**Change in volume per atom and distance to the site's neighbours for lead-doped crystals: calculated values**

The table below lists change in volume per atom and distance to the site's neighbours for 13 lead-doped crystals, all calculated with GFN1-xTB in tblite 0.8.0.

\begin{tabular}{lrrrr}
\hline
crystal & crystal structure & defect & change in volume (\%) & mean distance to neighbours (Å) \\
\hline
Al3Ga3AsP5 & Cm & Pb-doped, cell of 24 atoms & 3.08 & 2.739 \\
Rh & fcc & Pb-doped, cell of 27 atoms & 2.09 & 2.764 \\
TiN & rock salt & Pb-doped, cell of 32 atoms & 2.93 & 2.370 \\
AlGa2As3 & P3m1 & Pb-doped, cell of 24 atoms & 3.47 & 2.790 \\
SiGe & R3m & Pb-doped, cell of 42 atoms & 1.32 & 2.703 \\
Nb & bcc & Pb-doped, cell of 32 atoms & 0.52 & 3.025 \\
Al2InP3 & P3m1 & Pb-doped, −2.4\% biaxial strain in the (0001) plane, cell of 24 atoms & 1.66 & 2.660 \\
Sn & diamond & Pb-doped, cell of 32 atoms & 0.53 & 2.866 \\
Ga3InAs4 & P-43m & Pb-doped, cell of 32 atoms & 2.11 & 2.762 \\
Al2AsP & R3m & Pb-doped, +0.5\% biaxial strain in the (0001) plane, cell of 28 atoms & 2.06 & 2.784 \\
TiS & WC type & Pb-doped, cell of 36 atoms & 3.58 & 2.785 \\
GeSn & wurtzite & Pb-doped, cell of 36 atoms & 0.64 & 2.690 \\
GaAlAs2 & Cm & Pb-doped, cell of 24 atoms & 2.80 & 2.797 \\
\hline
\end{tabular}

Looking at the change in volume per atom, Pb-doped TiS sits at the top with 3.58 %, while Pb-doped Nb is at the bottom with 0.52 %. In this table, the distance to the site's neighbours and the change in volume per atom show no clear relation to each other. If we split the table, the 4 crystals that contain gallium average 2.87 % in change in volume per atom, the remaining ones 1.70 %. Although Pb-doped Rh and Pb-doped TiS share nearly the same distance to the site's neighbours, 2.764 Å and 2.785 Å, their changes in volume per atom of 2.09 % and 3.58 % are clearly different.